Crystals that contain tin: density of states near the Fermi level and maximum atomic spin moment

The following table holds calculated values. It gives the density of states near the Fermi level and maximum atomic spin moment for 10 crystals that contain tin. The calculations used PBEsol+SOC in VASP 6.6.1. The structures used here were not relaxed with the same method. Their relaxation had been done with PBEsol. The mean atomic mass is not a result of the calculations. It follows from the formula of each crystal.

| crystal | structure | DOS within 0.2 eV of the Fermi level (states/eV per atom) | mean atomic mass (u) | max. spin moment of an atom (μB) |
|---|---|---|---|---|
| Fe3Sn | Cu3Au type | 0.922 | 72 | 2.199 |
| MnSn2 | P4/mmm | 0.701 | 97 | 2.919 |
| FeSn | P6/mmm | 0.899 | 87 | 1.786 |
| Fe3Sn | P6_3/mmc | 0.657 | 72 | 2.209 |
| Co2NiSn | P4/mmm | 1.316 | 74 | 1.005 |
| Mn3Sn | P6_3/mmc | 1.055 | 71 | 1.655 |
| BaMn2Sn2 | I4/mmm | 0.407 | 97 | 3.502 |
| MnAu2Sn | Heusler | 0.335 | 142 | 3.895 |
| Mn3Ge2Sn | P6/mmm | 0.504 | 71 | 1.988 |
| Co2AuSn | P4/mmm | 0.820 | 108 | 0.643 |

- The largest maximum atomic spin moment belongs to MnAu2Sn. The smallest maximum atomic spin moment belongs to Co2AuSn.
- Crystals with a higher density of states near the Fermi level mostly have a smaller maximum atomic spin moment.
- Compare Fe3Sn (Cu3Au type) with Co2AuSn. The density of states near the Fermi level is higher for Fe3Sn (Cu3Au type) (0.922 states/eV per atom against 0.820 states/eV per atom). The maximum atomic spin moment is larger for Fe3Sn (Cu3Au type) (2.199 μB against 0.643 μB). This runs against the tendency.
- The tendency also fails for MnSn2 and Mn3Ge2Sn. Here MnSn2 has a higher density of states near the Fermi level (0.701 states/eV per atom versus 0.504 states/eV per atom). Its maximum atomic spin moment, however, is larger (2.919 μB versus 1.988 μB).
- Of the crystals in the table, 5 contain manganese. For these, the maximum atomic spin moment averages 2.792 μB. For the rest, it averages 1.568 μB.